Films with (10-10) faces: calculated work function and density of states near the Fermi level

Calculations with LDA in SIESTA 5.4.2 supply the work function and density of states near the Fermi level of 17 films with (10-10) faces, and the table collects the results. The structures used here were not relaxed with the same method but had been relaxed beforehand with r2SCAN.

| crystal | crystal structure | film | work function (eV) | DOS within 0.2 eV of the Fermi level (states/eV per atom) |
|---|---|---|---|---|
| Al5Mo(10-10) | P6_322 | 12.7 Å | 4.05 | 0.34 |
| HfTiN2(10-10) | P-3m1 | 6.2 Å | 3.86 | 0.49 |
| NiSe(10-10) | NiAs type | 12.7 Å | 5.17 | 0.73 |
| BaMg2(10-10) | P6_3/mmc | 17.0 Å | 1.31 | 0.83 |
| Ti6NO(10-10) | P-31c | 8.9 Å | 2.74 | 0.91 |
| CaAs(10-10) | P-62m | 18.0 Å | 2.98 | 0.19 |
| Sc2Al(10-10) | P6_3/mmc | 16.8 Å | 3.32 | 1.16 |
| CaCdPb(10-10) | P-62m | 20.0 Å | 2.85 | 0.29 |
| MgZn2(10-10) | P6_3/mmc | 4.5 Å | 3.36 | 0.29 |
| Pt2Si(10-10) | P-62m | 22.5 Å | 5.21 | 0.25 |
| CaGa2(10-10) | P6_3/mmc | 15.3 Å | 4.51 | 0.49 |
| ZrVN2(10-10) | R-3m | 5.4 Å | 3.59 | 0.49 |
| Ir3W(10-10) | P6_3/mmc | 9.5 Å | 5.11 | 0.63 |
| RhPb(10-10) | P6/mmm | 16.4 Å | 4.15 | 0.53 |
| ZrOs2(10-10) | P6_3/mmc | 13.4 Å | 3.66 | 1.13 |
| VMoN2(10-10) | P-3m1 | 7.2 Å | 4.65 | 0.65 |
| Hf2TiC3(10-10) | P-3m1 | 5.5 Å | 3.78 | 0.52 |

For this set of crystals, the density of states near the Fermi level and the work function vary largely independently of one another. If we separate out the 3 crystals that contain calcium, their mean density of states near the Fermi level is 0.32 states/eV per atom, while the others average 0.64 states/eV per atom.